# Results for crystals that contain cobalt: maximum atomic spin moment and density

We look at 11 crystals that contain cobalt in this table. The maximum atomic spin moment and density were calculated with TPSS, using VASP 6.6.1.

| crystal | max. spin moment of an atom (μB) | density (g/cm³) |
|---|---|---|
| SrCo2P2 (I4/mmm) | 0.400 | 5.428 |
| CoCu2SnSe4 (C2) | 2.162 | 5.591 |
| CoNiSi2 (Pmm2) | 0.382 | 6.503 |
| MnGaCo2 (Heusler) | 2.654 | 8.901 |
| FeCo3 (Cu3Au type) | 2.594 | 8.925 |
| MnFeCoPt (P4mm) | 3.517 | 11.726 |
| MnCoNiPt (Pmmm) | 3.184 | 12.422 |
| NbCoNiIr (Pmmm) | 0.707 | 12.722 |
| FeCoNi4Pt2 (Pmmm) | 3.007 | 12.749 |
| Co3Rh3W2 (Amm2) | 0.755 | 13.827 |
| TaCoNiIr (Pmmm) | 0.668 | 15.622 |

- MnFeCoPt has the largest maximum atomic spin moment in the table, at 3.517 μB. CoNiSi2 has the smallest maximum atomic spin moment, at 0.382 μB.
- Knowing the maximum atomic spin moment of a crystal in this table does not tell you much about its density.
- The 3 crystals that contain platinum have a mean maximum atomic spin moment of 3.236 μB. For the others the mean is 1.290 μB.